Crystals of two elements compared by net spin moment per atom, degree of spin polarisation near the Fermi level and Fermi velocity

Each row is one of 9 crystals of two elements. The columns give net spin moment per atom, degree of spin polarisation near the Fermi level and Fermi velocity. Every value was calculated with optB88-vdW, using SIESTA 5.4.2. The geometries are PBE-relaxed.

```
crystal	net moment per atom (μB)	degree of spin polarisation (%)	mean Fermi velocity (×10⁵ m/s)
RuOs (Cmmm)	0.4	9.26	4.5
MnB2 (P6/mmm)	0.6	0.97	4.7
FeNi3 (Cu3Au type)	1.2	60.01	3.2
CoPd (R-3m)	1.1	77.07	3.4
CoRu (Cmmm)	1.1	22.55	3.3
FePd3 (Cu3Au type)	1.0	47.66	3.1
FePt3 (Cu3Au type)	1.1	34.76	3.1
FeRh (CsCl type)	2.1	79.93	2.9
MnRu (Cmmm)	1.5	41.04	3.4
```

The highest degree of spin polarisation near the Fermi level belongs to FeRh, at 79.93 %. The lowest belongs to MnB2, at 0.97 %. Sorting by degree of spin polarisation near the Fermi level roughly sorts by net spin moment per atom too. The crystals with a higher degree of spin polarisation near the Fermi level mostly show a larger net spin moment per atom. The trend fails for CoPd and MnRu. By degree of spin polarisation near the Fermi level, CoPd is ahead: 77.07 % against 41.04 %. By net spin moment per atom, the result is smaller for CoPd: 1.1 μB against 1.5 μB. Along FeNi3 60.01 %, FePd3 47.66 %, FePt3 34.76 %, one element moves down a group. The degree of spin polarisation near the Fermi level goes down without a break. Split the table by whether the crystals contain ruthenium. The 3 that do average 24.28 % in degree of spin polarisation near the Fermi level. The rest average 50.07 %.